**Young's modulus and longitudinal speed of sound across crystals that contain titanium, computed values**

For 13 crystals that contain titanium we computed the Young's modulus and longitudinal speed of sound with PET-OMat-S in UPET, and the results are collected in the table. Unlike the other columns, the mean atomic mass needs no calculation. It follows from the formula.

```
crystal          structure  Young's modulus (GPa)  longitudinal speed of sound (km/s)  mean atomic mass (u)
TiPt2Mo5             P-4m2                    195                                5.20                   115
TiGaAu        half-Heusler                    132                                4.45                   105
Ti2PtMo            Heusler                    214                                5.35                    97
ZrHf6TiN8            Fm-3m                    349                                6.03                    83
TiAl2Pt            Heusler                    111                                4.85                    74
Hf5TiCr2N8          I4/mmm                    339                                6.22                    72
TiSn3Se2S6              C2                     57                                3.97                    63
Ti3AlCoNiRh2          Amm2                     97                                5.35                    62
Ti2V2SiGe3            Fmm2                    154                                5.90                    55
Ti2Ni2SiGe             R3m                    217                                6.72                    52
TiTaO4                Pmmm                    244                                6.96                    49
TiVSi4                P2/c                    282                                8.47                    35
TiPN3                 Amm2                    194                                9.43                    24
```

ZrHf6TiN8 has the highest Young's modulus in the table, at 349 GPa, and TiSn3Se2S6 has the lowest Young's modulus, at 57 GPa. If you compare two crystals from the table, the one with the higher longitudinal speed of sound usually also has the higher Young's modulus. An example that breaks the trend is TiPN3, which has a higher longitudinal speed of sound than ZrHf6TiN8 (9.43 km/s and 6.03 km/s) but a Young's modulus that is lower (194 GPa and 349 GPa). For the 3 crystals that contain nitrogen, the Young's modulus averages 294 GPa, compared with 170 GPa for all the others.